Screening crystals of space group C2 by band gaps

This screening covered 14 crystals of space group C2. Their band gaps were computed with PBE in GPAW 26.7.0 and are collected in the table. All calculations start from structures previously relaxed with PBEsol. The mean atomic mass column needs no calculation, since it is fixed by the formula of each crystal.

```json
[
  {"crystal": "CdSi2SnO7", "band gap (eV)": 2.8, "mean atomic mass (u)": 36.30},
  {"crystal": "Hf2Si3Ge", "band gap (eV)": 0.0, "mean atomic mass (u)": 85.64},
  {"crystal": "ZrSi3O8", "band gap (eV)": 5.2, "mean atomic mass (u)": 25.29},
  {"crystal": "Nb4AsP3", "band gap (eV)": 0.0, "mean atomic mass (u)": 67.43},
  {"crystal": "HfSi3O8", "band gap (eV)": 5.2, "mean atomic mass (u)": 32.56},
  {"crystal": "ZnCdBi4Se8", "band gap (eV)": 0.4, "mean atomic mass (u)": 117.53},
  {"crystal": "SiSnSe2S2", "band gap (eV)": 1.6, "mean atomic mass (u)": 61.48},
  {"crystal": "TaSi5Ge6", "band gap (eV)": 0.0, "mean atomic mass (u)": 63.10},
  {"crystal": "TaNb3P4", "band gap (eV)": 0.0, "mean atomic mass (u)": 72.95},
  {"crystal": "Si3Pb3N8", "band gap (eV)": 0.0, "mean atomic mass (u)": 58.42},
  {"crystal": "HfSi3Pb2N8", "band gap (eV)": 0.2, "mean atomic mass (u)": 56.37},
  {"crystal": "TiSi3O8", "band gap (eV)": 4.5, "mean atomic mass (u)": 21.68},
  {"crystal": "Si3GeO8", "band gap (eV)": 4.9, "mean atomic mass (u)": 23.74},
  {"crystal": "Ti2GeO6", "band gap (eV)": 3.7, "mean atomic mass (u)": 29.37}
]
```

Sorting the table by mean atomic mass shows the band gap mostly decreasing as the mean atomic mass increases. ZnCdBi4Se8 goes against the trend when set beside TaSi5Ge6. Its mean atomic mass is higher, 117.53 u against 63.10 u, while its band gap is larger, 0.4 eV against 0.0 eV. Mean band gap: 4.4 eV for the 6 crystals that contain oxygen, 0.3 eV for all others.

Whether all of these crystals can be made is not something calculations of this kind can answer. Some of them exist only on paper.